Crystals that contain vanadium: densities of states near the Fermi level

The table lists the densities of states near the Fermi level of 6 crystals that contain vanadium, calculated with rVV10 in VASP 6.6.1. Relaxation of the crystal structures was done first, with PBE+D3(BJ). The mean atomic mass is not a calculated result but follows from the formula.

\begin{tabular}{lrr}
\hline
crystal & mean atomic mass (u) & DOS within 0.2 eV of the Fermi level (states/eV per atom) \\
\hline
VWSeS3 (P3m1) & 68.32 & 0.24 \\
VMoTe2S2 (P3m1) & 77.70 & 0.29 \\
VSnS4 (P2/m) & 49.65 & 0.46 \\
LaVTe2Se2 (P-6m2) & 100.50 & 0.54 \\
ScVTe2Se2 (P-6m2) & 84.84 & 0.65 \\
VSnTe4 (P3m1) & 113.34 & 0.76 \\
\hline
\end{tabular}

At 0.76 states/eV per atom, the density of states near the Fermi level of VSnTe4 is the highest in the table. That of VWSeS3, at 0.24 states/eV per atom, is the lowest. As a rule, the density of states near the Fermi level is higher where the mean atomic mass is higher, with some exceptions. Compared with VSnS4, VWSeS3 has the higher mean atomic mass (68.32 u against 49.65 u) and still the lower density of states near the Fermi level (0.24 states/eV per atom against 0.46 states/eV per atom). The 3 crystals that contain sulfur have a mean density of states near the Fermi level of 0.33 states/eV per atom. The others average 0.65 states/eV per atom.